For 16 crystals that contain oxygen I have computed the band gaps with LDA, using GPAW. The results are collected in the table below. The geometries come from an earlier relaxation with PBEsol. Note that only the mean atomic mass is not calculated here: it is determined by the formula.

| crystal | mean atomic mass (u) | band gap (eV) |
|---|---|---|
| Mg2HfGeO6 (Cm) | 39.6 | 2.995 |
| Zr2HfTaO8 (C222) | 55.8 | 0.000 |
| Ba2RuO4 (I4/mmm) | 62.8 | 0.000 |
| NbWO4 (Cmmm) | 56.8 | 0.000 |
| Zr3TiO8 (Immm) | 37.5 | 2.502 |
| InHO2 (Pmn2_1) | 37.0 | 1.899 |
| NaLaTi2O6 (P4/mmm) | 35.4 | 1.920 |
| TiSi3O8 (P3m1) | 21.7 | 4.104 |
| ScCuSn2O6 (Pmm2) | 44.2 | 0.000 |
| Li3AsO4 (Pmn2_1) | 20.0 | 4.380 |
| Ba2TiNbO6 (Fm-3m) | 51.1 | 0.000 |
| TiAg2HgO4 (P-3m1) | 66.0 | 0.000 |
| Al3BiO6 (Cm) | 38.6 | 0.430 |
| KAgH2O2 (Pma2) | 30.2 | 1.131 |
| YNbO4 (Cmmm) | 41.0 | 2.262 |
| ZnCdW2O6 (R3) | 64.1 | 0.000 |

On the whole, crystals with a higher mean atomic mass have a smaller band gap, although there are exceptions. I note an exception in Mg2HfGeO6 and KAgH2O2. Although Mg2HfGeO6 has a higher mean atomic mass (39.6 u) than KAgH2O2 (30.2 u), its band gap of 2.995 eV is larger than the 1.131 eV found for KAgH2O2.

The band gaps reported here come from LDA, which usually underestimates them compared with measurement.